For 14 films that contain gallium I calculated the electron affinity, ionisation energy and minimum direct gap with PBE+D3, using SIESTA, and collected the results below. Before these calculations, the structures had been relaxed with PBEsol.

```
crystal             crystal structure                     film  electron affinity (eV)  ionisation energy (eV)  minimum direct gap (eV)
Ga2O3(100)                       C2/m                    6.0 Å                   4.782                   7.007                     2.24
AlGaO3(11-20)                     R3c                    4.9 Å                   4.709                   6.756                     2.05
GaInP2(11-20)                    P3m1                    4.0 Å                   3.640                   5.564                     1.99
AlGa2AsP2(11-20)                 P3m1                    3.9 Å                   3.592                   5.501                     2.07
Al3Ga2As3P2(100)                 Imm2                    4.0 Å                   3.430                   5.287                     1.89
GaAlAs2(11-20)                   P3m1                    8.0 Å                   3.767                   5.279                     1.74
Ga5AsP4(11-20)                    R3m                    7.8 Å                   4.017                   5.191                     1.65
Al4GaSb3P2(11-20)                 R3m                    4.2 Å                   3.543                   5.155                     1.68
Al3Ga2SbAs4(11-20)                R3m                    8.2 Å                   3.992                   4.929                     1.31
GaBSbAs(11-20)                    R3m                    7.7 Å                   4.161                   4.818                     0.99
AlGa4Sb5(11-20)                   R3m                    4.3 Å                   3.558                   4.699                     1.42
AlGaInSb3(100)                   Imm2                    4.4 Å                   3.636                   4.676                     1.04
Ga4InN5(10-10)                      –  14 Å, In at the surface                   3.944                   4.579                     0.63
Ga2InSb2P(010)                   Imm2                    8.6 Å                   4.101                   4.299                     0.20
```

Ga2O3(100) has the largest minimum direct gap in the table at 2.24 eV, and Ga2InSb2P(010) the smallest at 0.20 eV. There is a rough trend. A higher ionisation energy usually comes with a larger minimum direct gap. Compare AlGaO3(11-20) and AlGa2AsP2(11-20): AlGaO3(11-20) has an ionisation energy of 6.756 eV and AlGa2AsP2(11-20) one of 5.501 eV, so AlGaO3(11-20) has the higher ionisation energy. Its minimum direct gap is smaller, though: 2.05 eV for AlGaO3(11-20), 2.07 eV for AlGa2AsP2(11-20). Mean minimum direct gap: 0.96 eV for the 4 crystals that contain indium, 1.70 eV for all others.